**Work function and density of states near the Fermi level of films with (001) faces**

We calculate the work function and density of states near the Fermi level of 16 films with (001) faces. We use WC and run the calculations in SIESTA. The table below shows the results. PBEsol provides the relaxed structures. The calculations here start from them.

| crystal | crystal structure | film | work function (eV) | DOS within 0.2 eV of the Fermi level (states/eV per atom) |
|---|---|---|---|---|
| CoCu(001) | P2/m | 18.2 Å | 5.00 | 0.9 |
| NiPd(001) | C2/m | 17.3 Å | 4.90 | 1.5 |
| NiSi(001) | P2_13 | 8.9 Å | 4.68 | 0.3 |
| NiSbSe(001) | P2_13 | 12.1 Å | 4.61 | 0.5 |
| TaW2(001) | Fmmm | 20.3 Å | 4.59 | 0.5 |
| AlCo(001) | P2_13 | 6.8 Å | 4.43 | 1.4 |
| MnCu2Sn(001) | Cmcm | 6.5 Å | 4.38 | 0.5 |
| ZrNi4As2(001) | P4_2/mnm | 9.3 Å | 4.38 | 0.8 |
| NbWSi4(001) | – | 12 Å, Si at the surface | 4.24 | 0.4 |
| MnSi(001) | P2_13 | 8.9 Å | 4.18 | 0.5 |
| AlMoB(001) | Cmcm | 10.8 Å | 4.14 | 0.4 |
| AlAu(001) | Pnma | 6.3 Å | 4.12 | 0.3 |
| LuBi(001) | rock salt | 15.3 Å | 3.91 | 0.2 |
| ZrNbP(001) | Pnma | 16.5 Å | 3.61 | 0.5 |
| Fe(001) | – | 13 Å, Fe at the surface | 3.54 | 1.1 |
| Nb5Se2S2(001) | C2/m | 6.9 Å | 3.42 | 0.7 |

In this table the work function and the density of states near the Fermi level show no clear relation. The work function of AlCo(001) is 4.43 eV. The work function of ZrNi4As2(001) is 4.38 eV, nearly the same. Yet the density of states near the Fermi level is 1.4 states/eV per atom for AlCo(001) and 0.8 states/eV per atom for ZrNi4As2(001). LuBi(001) shows the lowest density of states near the Fermi level, 0.2 states/eV per atom. NiPd(001) shows the highest, 1.5 states/eV per atom.